### Density, band gap and volume per atom across a set of crystals with the half-Heusler structure

This section looks at 8 crystals with the half-Heusler structure. For each of them, the density, band gap and volume per atom were calculated with OFR2, using VASP 6.6.1.

| crystal | density (g/cm³) | band gap (eV) | volume per atom (Å³) |
|---|---|---|---|
| InAuPd | 11.4 | 0.0 | 20.4 |
| InAuSn | 10.0 | 0.0 | 23.9 |
| InCuSn | 7.9 | 0.0 | 20.9 |
| ZrAlAu | 8.5 | 0.6 | 20.4 |
| HfAlAu | 11.2 | 0.8 | 19.9 |
| TiAlAu | 8.2 | 0.8 | 18.3 |
| NbCoSi | 6.9 | 1.0 | 14.5 |
| NbCoGe | 8.3 | 1.2 | 15.0 |

The volume per atom and the band gap tend to move in opposite directions, so a larger volume per atom usually comes with a smaller band gap. NbCoGe and NbCoSi go against this tendency. NbCoGe has the larger volume per atom of the two (15.0 Å³ against 14.5 Å³), but its band gap (1.2 eV) is larger than that of NbCoSi (1.0 eV). The series TiAlAu 18.3 Å³, ZrAlAu 20.4 Å³, HfAlAu 19.9 Å³ changes only one element, which moves down a group of the periodic table. The volume per atom does not change in a single direction along it.